### Calculated change in volume per atom and maximum gap near the Fermi level of point defects in crystals that contain sulfur

This table contains 12 point defects in crystals that contain sulfur and their change in volume per atom and maximum gap near the Fermi level, each calculated with PBE+D3(BJ) in GPAW.

| crystal | crystal structure | defect | change in volume (%) | max. gap near the Fermi level (eV) |
|---|---|---|---|---|
| SnSeS | P3m1 | P-doped, cell of 27 atoms | -2.7 | 0.35 |
| MoS2 | P6_3/mmc | P-doped, +1.5% biaxial strain in the (0001) plane, cell of 24 atoms | -1.8 | 0.27 |
| Mo4Se5S3 | Pm | 10% As | -1.4 | 0.38 |
| BPS4 | I222 | 16.7% Ge | 0.5 | 1.70 |
| WMoSe3S | P3m1 | 16.7% Nb | 0.2 | 0.50 |
| BiSI | Pnma | Se-doped, cell of 24 atoms | 1.0 | 1.63 |
| GaInSeS | R3m | Cd-doped, cell of 28 atoms | -1.0 | 0.43 |
| WMo3S8 | Cm | 12.5% Cl | 0.7 | 0.66 |
| MoSeS | C2/m | Te-doped, cell of 24 atoms | 2.5 | 0.69 |
| Al4Se3S | R3m | Ga-doped, cell of 32 atoms | 0.0 | 1.14 |
| WS2 | P6_3/mmc | I-doped, cell of 24 atoms | 3.3 | 0.53 |
| W2SeS3 | P3m1 | P-doped, cell of 24 atoms | -1.3 | 0.62 |

Of the crystals listed, I-doped WS2 has the largest change in volume per atom (3.3 %) and P-doped SnSeS the smallest change in volume per atom (-2.7 %). As a rule, though with exceptions, the crystals with a larger maximum gap near the Fermi level also have a larger change in volume per atom. BPS4 with 16.7% Ge and I-doped WS2 run against this tendency: BPS4 with 16.7% Ge has the larger maximum gap near the Fermi level (1.70 eV against 0.53 eV), yet its change in volume per atom is smaller (0.5 % against 3.3 %).